### Computed Poisson's ratio, mean nearest-neighbour distance and bulk modulus for a set of crystals that contain antimony

The data set covers 16 crystals that contain antimony. For each of them the Poisson's ratio, mean nearest-neighbour distance and bulk modulus were calculated in CP2K with LDA, and the results are listed in the table.

\begin{tabular}{lrrrr}
\hline
crystal & structure & Poisson's ratio & mean nearest-neighbour distance (Å) & bulk modulus (GPa) \\
\hline
ScAlSb2O6 & R3m & 0.3198 & 1.95 & 110 \\
KSbO3 & R-3 & 0.3010 & 2.12 & 79 \\
AlSbTe2Se & R3m & 0.2989 & 2.80 & 39 \\
In3SbAs2 & I-4m2 & 0.2972 & 2.66 & 54 \\
GaIn3Sb2As2 & Pmm2 & 0.2963 & 2.62 & 54 \\
AlIn3Sb3P & R3m & 0.2877 & 2.57 & 53 \\
AlGaIn2Sb4 & R3m & 0.2796 & 2.68 & 50 \\
Ga5In3Sb8 & I-4m2 & 0.2792 & 2.67 & 51 \\
Al2GaInSb4 & Pm & 0.2687 & 2.65 & 54 \\
Al3Sb2P & Imm2 & 0.2615 & 2.45 & 65 \\
Al3GaSbAs3 & R3m & 0.2554 & 2.46 & 68 \\
Bi2Sb4Te3Se6 & C2/m & 0.2473 & 2.87 & 46 \\
Ga3SbAs2 & I-4m2 & 0.2459 & 2.48 & 66 \\
BiSb7 & R3m & 0.2434 & 2.91 & 44 \\
GeSb2Te2Se2 & R3m & 0.2312 & 2.84 & 46 \\
B4SbAs3 & P-43m & 0.1498 & 2.09 & 132 \\
\hline
\end{tabular}

Of all entries, ScAlSb2O6 has the highest Poisson's ratio, at 0.3198, while B4SbAs3 has the lowest Poisson's ratio, at 0.1498. No clear trend connects the mean nearest-neighbour distance with the Poisson's ratio here. Although the mean nearest-neighbour distance of KSbO3 is close to that of B4SbAs3, at 2.12 Å compared with 2.09 Å, the two crystals have clearly different Poisson's ratios, 0.3010 for KSbO3 and 0.1498 for B4SbAs3.